Calculated lattice parameter b, lattice parameter c and lattice thermal conductivity at 300 K of crystals of space group P2_1/c

The table below lists the lattice parameter b, lattice parameter c and lattice thermal conductivity at 300 K of 6 crystals of space group P2_1/c, all of which were calculated with PET-OMat-S in UPET.

```
crystal	b (Å)	c (Å)	lattice thermal conductivity at 300 K (W/(m K))
IrAs2	6.149	6.2384	26.83
RhAs2	6.155	6.2189	23.66
CoAs2	5.882	5.9757	19.22
ZrSnO4	4.866	5.8400	13.60
HfSnO4	4.847	5.8158	15.49
ZrO2	5.236	5.3836	8.39
```

Crystals with a larger lattice parameter c tend to have a higher lattice thermal conductivity at 300 K as well, although this is a general tendency and not a strict rule. One exception can be seen when comparing ZrSnO4 with HfSnO4. Although ZrSnO4 has the larger lattice parameter c (5.8400 Å against 5.8158 Å), its lattice thermal conductivity at 300 K of 13.60 W/(m K) is lower than that of HfSnO4, which is 15.49 W/(m K). If the table is split into the 3 crystals that contain oxygen and the others, the mean lattice thermal conductivity at 300 K is 12.49 W/(m K) for the first group and 23.24 W/(m K) for the second.